**Results for crystals that contain silver: density and mean nearest-neighbour distance**

Listed below are 19 crystals that contain silver together with their density and mean nearest-neighbour distance. Each value comes from a calculation with r2SCAN in the unnamed code.

| crystal | structure | density (g/cm³) | mean nearest-neighbour distance (Å) |
|---|---|---|---|
| MnAg2N2 | P-3m1 | 8.35 | 2.18 |
| AgIrSi2 | Pmn2_1 | 9.64 | 2.41 |
| Al6Ni3Ag | P-3m1 | 5.11 | 2.47 |
| Al4CuAg | Cmme | 4.85 | 2.57 |
| Ni2CuAgSn4 | P2/m | 8.44 | 2.59 |
| TaCo2Ag | P4/mmm | 12.70 | 2.60 |
| CoAgSn2 | Pmn2_1 | 8.56 | 2.62 |
| In4Ni5Cu2Ag2Pd3 | Cm | 10.07 | 2.63 |
| AgRu | CsCl type | 11.36 | 2.71 |
| CuAg5Sn6 | P-3m1 | 8.15 | 2.77 |
| Zr4Ti4Ag3Au | I4mm | 7.80 | 2.84 |
| Mg2Ag | P6_3/mmc | 4.26 | 2.86 |
| CuAg11Sn4 | Fmm2 | 9.70 | 2.90 |
| TlAgTe | P-6m2 | 7.86 | 3.04 |
| Hf3Ag | Cu3Au type | 12.97 | 3.08 |
| Li2In5Ag | I4/mmm | 6.76 | 3.11 |
| La2MgTlAg4 | P4/mmm | 8.19 | 3.12 |
| AgSb | P4/mmm | 8.45 | 3.14 |
| Y6ZnAg | P-6m2 | 5.37 | 3.26 |

No consistent pattern links the mean nearest-neighbour distance to the density here. Zr4Ti4Ag3Au and Mg2Ag have nearly the same mean nearest-neighbour distance (2.84 Å and 2.86 Å), yet their values of density differ clearly: 7.80 g/cm³ and 4.26 g/cm³.